# Summary of volume per atom and band gap across crystals of space group P6_3/mmc that contain oxygen

The table lists volume per atom and band gap for 11 crystals of space group P6_3/mmc that contain oxygen, calculated with PBEsol in the unnamed code.

| crystal | volume per atom (Å³) | band gap (eV) |
|---|---|---|
| CdO | 15.161 | 0.0 |
| SrHfO3 | 14.376 | 3.7 |
| ScGaO3 | 10.953 | 2.9 |
| CoAgO2 | 10.710 | 0.3 |
| GeO2 | 20.921 | 2.8 |
| BaTiO3 | 12.955 | 1.8 |
| ScAuO2 | 13.536 | 1.9 |
| LuAuO2 | 15.377 | 2.4 |
| AlBiO3 | 12.784 | 1.3 |
| Ba2Mn2Sb2O | 26.188 | 0.0 |
| BaRuO3 | 13.164 | 0.0 |

No clear link between the volume per atom and the band gap is visible here. The mean band gap is 0.6 eV among the 3 crystals that contain barium and 1.9 eV among the rest.

PBEsol usually gives band gaps below the measured values.